# Results for crystals of space group Cc that contain arsenic: band gap and lattice parameter a

For this report I calculated the band gap and lattice parameter a of 9 crystals of space group Cc that contain arsenic with PBE, using GPAW, and the results are collected in the table.

```
crystal   band gap (eV)   a (Å)
AgHgAsS3            1.2  6.7844
Al3AsP2             1.5  6.8383
Ga3AsP2             1.0  6.8783
NaHgAsS3            1.7  6.9237
AlGa2As3            0.7  7.0503
GaIn2As3            0.0  7.3890
ZnSnAsP             0.2  8.2246
GaCuAsCl            0.3  8.5128
Nb4AsP3             0.0  9.5504
```

In general I found that a larger lattice parameter a goes together with a smaller band gap, but not in every case. I noticed at least one case that does not fit. With 6.9237 Å, the lattice parameter a of NaHgAsS3 is larger than the 6.7844 Å of AgHgAsS3, but the band gap of NaHgAsS3 is larger, at 1.7 eV against 1.2 eV. The comparison of GaCuAsCl with GaIn2As3 breaks the tendency too: GaCuAsCl has a larger lattice parameter a, 8.5128 Å rather than 7.3890 Å, but a band gap that is larger, 0.3 eV rather than 0.0 eV. At the top of the range for lattice parameter a is Nb4AsP3 with 9.5504 Å, and at the bottom is AgHgAsS3 with 6.7844 Å. I found that Ga3AsP2 and NaHgAsS3 are very close in lattice parameter a, with 6.8783 Å and 6.9237 Å, while the band gap is 1.0 eV for the first and 1.7 eV for the second.

Compared with measured band gaps, those from PBE are usually too small. Not all of these crystals are necessarily possible to make, and calculations like mine cannot show which are. Some exist only on paper.